Computed change in volume per atom, distance to the site's neighbours and maximum gap near the Fermi level for a set of point defects in crystals that contain sulfur

Values of change in volume per atom, distance to the site's neighbours and maximum gap near the Fermi level are given for 8 point defects in crystals that contain sulfur. They were obtained from HSE06+D3 calculations run in VASP 6.6.1.

| crystal | crystal structure | defect | change in volume (%) | mean distance to neighbours (Å) | max. gap near the Fermi level (eV) |
|---|---|---|---|---|---|
| Bi2Te2S | R-3m | Sb-doped, cell of 35 atoms | -0.2 | 2.98 | 0.8 |
| Sb2S3 | Pnma | As-doped, cell of 40 atoms | 0.7 | 2.67 | 0.9 |
| P2S7 | P-1 | Cl-doped, cell of 36 atoms | 3.2 | 2.62 | 2.0 |
| Sb2AsS2 | C2/m | In-doped, cell of 30 atoms | 0.7 | 2.57 | 1.0 |
| SnS2 | P6_3mc | 5.56% Se | -0.4 | 2.52 | 2.1 |
| HgS | P3_221 | 8.33% Cd | -2.7 | 2.49 | 2.3 |
| SiS2 | CdI2 type | 5.56% Se | 1.0 | 2.41 | 2.1 |
| GaS | R-3m | 7.14% Al | -0.1 | 2.34 | 2.6 |

Sb-doped Bi2Te2S has the largest distance to the site's neighbours in the table, 2.98 Å. The smallest is that of GaS with 7.14% Al, 2.34 Å. A larger distance to the site's neighbours mostly goes with a smaller maximum gap near the Fermi level in these crystals. An exception is Cl-doped P2S7: its distance to the site's neighbours is larger than that of In-doped Sb2AsS2 (2.62 Å against 2.57 Å), yet its maximum gap near the Fermi level is larger (2.0 eV against 1.0 eV).